For 6 crystals of the NiAs type, the table lists elastic constant C33, density of states near the Fermi level and bulk modulus. These are calculated values, obtained with r2SCAN in the unnamed plane-wave code.

| crystal | C33 (GPa) | DOS within 0.2 eV of the Fermi level (states/eV per atom) | bulk modulus (GPa) |
|---|---|---|---|
| WN | 499 | 0.632 | 386.97 |
| ScS | 202 | 0.548 | 104.30 |
| NiSb | 197 | 0.464 | 124.28 |
| PtSb | 242 | 0.429 | 137.69 |
| PdSb | 177 | 0.418 | 115.42 |
| AuSn | 157 | 0.307 | 85.92 |

The table suggests that the density of states near the Fermi level tends to be higher in crystals whose elastic constant C33 is higher, at least as a rule. The trend breaks down for PtSb and ScS. Although PtSb has the higher elastic constant C33 of the two (242 GPa and 202 GPa), its density of states near the Fermi level is lower than that of ScS (0.429 states/eV per atom and 0.548 states/eV per atom).